# The band gaps of crystals of space group P2_1 that contain oxygen

Below are calculated values of the band gaps for 8 crystals of space group P2_1 that contain oxygen. The method is LDA, and the program is VASP 6.6.1. Before these calculations, the structures were relaxed with PBEsol. The mean atomic mass follows directly from the formula. No calculation is needed for it.

| crystal | band gap (eV) | mean atomic mass (u) |
|---|---|---|
| AlPO4 | 5.33 | 20.3 |
| HfTiO4 | 2.40 | 48.4 |
| LuTaO4 | 3.21 | 70.0 |
| NbAlO4 | 2.48 | 30.6 |
| SiGeN2O | 3.60 | 28.9 |
| LaTaO4 | 2.45 | 64.0 |
| AlNO4 | 5.31 | 17.5 |
| HfVO4 | 0.00 | 48.9 |

The band gap is largest for AlPO4, with 5.33 eV. It is smallest for HfVO4, with 0.00 eV. The mean atomic mass and the band gap tend to move in opposite directions. Where the mean atomic mass is higher, the band gap is mostly smaller. LuTaO4 and HfTiO4 go against this tendency. The mean atomic mass of LuTaO4 is higher, 70.0 u against 48.4 u. Yet its band gap is larger, 3.21 eV against 2.40 eV. For HfTiO4 and HfVO4, the mean atomic mass is nearly the same, 48.4 u against 48.9 u. The band gap differs clearly, 2.40 eV against 0.00 eV. Among the crystals, 3 contain aluminium. Their mean band gap is 4.37 eV, against 2.33 eV for the rest.